## Outward shift of the neighbours and maximum shift of a host atom across point defects in crystals that contain scandium

Each row is one of 9 point defects in crystals that contain scandium, with its outward shift of the neighbours and maximum shift of a host atom as calculated with PET-OMat-S+D3(BJ) in UPET 0.3.1.

\begin{tabular}{lrrrr}
\hline
crystal & crystal structure & defect & mean outward shift of neighbours (Å) & max. shift of a host atom (Å) \\
\hline
Sc3AlN4 & P-43m & Al-on-Sc antisite, cell of 32 atoms & -0.14 & 0.14 \\
Sc6GaIn2N9 & P-31m & N vacancy (site 2 of 3), cell of 35 atoms & 0.07 & 0.07 \\
Sc2Si2O7 & C2/m & Si-on-Sc antisite, cell of 33 atoms & -0.31 & 0.70 \\
YSc3AlN5 & Cm & Sc vacancy (site 3 of 3), cell of 49 atoms & 0.15 & 0.22 \\
Sc2Zn2GaInO8 & Cm & Sc vacancy (site 1 of 2), cell of 27 atoms & 0.14 & 0.36 \\
Y2Sc2AlN5 & R-3m & Sc vacancy, cell of 29 atoms & 0.16 & 0.17 \\
Sc7InN8 & C2/m & Sc vacancy (site 4 of 4), cell of 31 atoms & 0.12 & 0.12 \\
YSc5N6 & P2/m & N vacancy (site 2 of 4), cell of 23 atoms & 0.07 & 0.08 \\
Sc2GaN3 & P-3m1 & Ga vacancy, cell of 23 atoms & 0.10 & 0.10 \\
\hline
\end{tabular}

If we look down the outward shift of the neighbours column, the Sc vacancy in Y2Sc2AlN5 has the largest outward shift of the neighbours, 0.16 Å, while the Si-on-Sc antisite in Sc2Si2O7 has the smallest outward shift of the neighbours, -0.31 Å. Here the maximum shift of a host atom doesn't say much about the outward shift of the neighbours, and the two don't line up in any clear way.